The table lists the density and mean nearest-neighbour distance of 9 crystals of space group P3m1. We calculate all values with optB86b-vdW in VASP.

| crystal | density (g/cm³) | mean nearest-neighbour distance (Å) |
|---|---|---|
| PtSeS | 8.270 | 2.4653 |
| Hf3Al2W3C4 | 12.274 | 2.2831 |
| NbSiC2 | 4.921 | 1.9672 |
| W2Te3Se | 9.505 | 2.6764 |
| InAgAuPd | 12.151 | 2.7922 |
| Cd2SO | 5.465 | 2.2972 |
| Ga3AlAs4 | 4.786 | 2.4686 |
| In4TeSeS2 | 5.139 | 2.6587 |
| AlIn2As3 | 4.944 | 2.5591 |

In this set, the density does not follow the mean nearest-neighbour distance in any evident way. With almost equal mean nearest-neighbour distance, 2.6764 Å for W2Te3Se and 2.6587 Å for In4TeSeS2, the two crystals still differ clearly in density: 9.505 g/cm³ against 5.139 g/cm³.